The table lists gap between filled and empty levels and maximum atomic spin moment for 6 hydrogen vacancies, calculated with HSE06@PBE in GPAW 26.7.0. All crystal structures had been relaxed with r2SCAN before these calculations.

```json
[
  {"crystal": "SrHBr", "crystal structure": "P4/nmm", "defect": "H vacancy, cell of 23 atoms", "gap between filled and empty levels (eV)": 1.6, "max. spin moment of an atom (μB)": 0.04},
  {"crystal": "RbH", "crystal structure": "rock salt", "defect": "H vacancy, cell of 31 atoms", "gap between filled and empty levels (eV)": 1.0, "max. spin moment of an atom (μB)": 0.01},
  {"crystal": "CsKHCl", "crystal structure": "P4mm", "defect": "H vacancy, cell of 31 atoms", "gap between filled and empty levels (eV)": 0.9, "max. spin moment of an atom (μB)": 0.01},
  {"crystal": "NaH", "crystal structure": "rock salt", "defect": "H vacancy, cell of 53 atoms", "gap between filled and empty levels (eV)": 1.5, "max. spin moment of an atom (μB)": 0.02},
  {"crystal": "CsCaH3", "crystal structure": "cubic perovskite", "defect": "H vacancy, cell of 39 atoms", "gap between filled and empty levels (eV)": 1.2, "max. spin moment of an atom (μB)": 0.03},
  {"crystal": "H4NF", "crystal structure": "P6_3mc", "defect": "H vacancy (site 2 of 2), cell of 35 atoms", "gap between filled and empty levels (eV)": 4.3, "max. spin moment of an atom (μB)": 0.34}
]
```

Broadly, a crystal with a larger gap between filled and empty levels also has a larger maximum atomic spin moment. Compared with the H vacancy in CsCaH3, the H vacancy in NaH has a larger gap between filled and empty levels (1.5 eV, 1.2 eV) and still a smaller maximum atomic spin moment (0.02 μB, 0.03 μB).